### Computed band gap on the k-point mesh and net spin moment per atom outside the frozen 4f shells of selected crystals of four elements

Here we collect calculated band gap on the k-point mesh and net spin moment per atom outside the frozen 4f shells for 8 crystals of four elements. The calculations used PBE+U and were run in VASP. A gap below 0.1 eV counts as zero. The mean atomic mass in the table is not a result of the calculations. It follows directly from the formula.

\begin{tabular}{lrrrr}
\hline
crystal & structure & mean atomic mass (u) & gap on the k-point mesh (eV) & net moment per atom, without frozen 4f (μB) \\
\hline
Sr6Pr2Fe4O15 & C2 & 47.1 & 2.98 & 0.00 \\
Sr3NdV2O9 & P6\_3/mmc & 43.5 & 0.16 & 0.07 \\
EuDy3Pd4Ge4 & Pmmn & 113.0 & 0.00 & 0.59 \\
Sm2TiMnO6 & P2\_1/c & 50.0 & 2.04 & 0.00 \\
SmEuCuS3 & Pnma & 77.0 & 0.96 & 1.17 \\
NdGdCd2Rh2 & Pnma & 122.0 & 0.00 & 0.00 \\
Nd4GdRu8Pb15 & Pm & 166.1 & 0.00 & 0.25 \\
Na3ErV2O8 & P2\_1/c & 33.3 & 3.66 & 0.00 \\
\hline
\end{tabular}

The mean atomic mass and the band gap on the k-point mesh tend to move in opposite directions here: a higher mean atomic mass usually comes with a smaller band gap on the k-point mesh. Sm2TiMnO6 and Sr3NdV2O9 go against this trend. Sm2TiMnO6 has the higher mean atomic mass of the two (50.0 u against 43.5 u), yet its band gap on the k-point mesh (2.04 eV) is larger than that of Sr3NdV2O9 (0.16 eV). The mean band gap on the k-point mesh is 2.21 eV for the 4 crystals that contain oxygen and 0.24 eV for all others.